**Computed minimum direct gaps of selected crystals of space group R3 that contain tellurium**

I calculated the minimum direct gaps for 7 crystals of space group R3 that contain tellurium with HSE06@PBE, using GPAW 26.7.0, and list the results below. I took the structures from an earlier relaxation at the PBEsol level. Unlike the other columns, the mean atomic mass is fixed by the formula.

| crystal | mean atomic mass (u) | minimum direct gap (eV) |
|---|---|---|
| Mg6TeSeS4 | 40 | 3.560 |
| Zn3TeO6 | 42 | 3.097 |
| Zn6TeSeS4 | 61 | 2.510 |
| Cd6TeSeS4 | 84 | 1.615 |
| Al2Te3 | 87 | 1.490 |
| MgZn5Te6 | 93 | 2.220 |
| ZnCd5Te6 | 116 | 1.545 |

- I find the largest value of minimum direct gap for Mg6TeSeS4, 3.560 eV, and the smallest for Al2Te3, 1.490 eV.
- Crystals with a larger minimum direct gap mostly have a lower mean atomic mass.
- MgZn5Te6 goes against this. Its minimum direct gap is larger than that of Cd6TeSeS4 (2.220 eV against 1.615 eV), yet its mean atomic mass is higher (93 u against 84 u).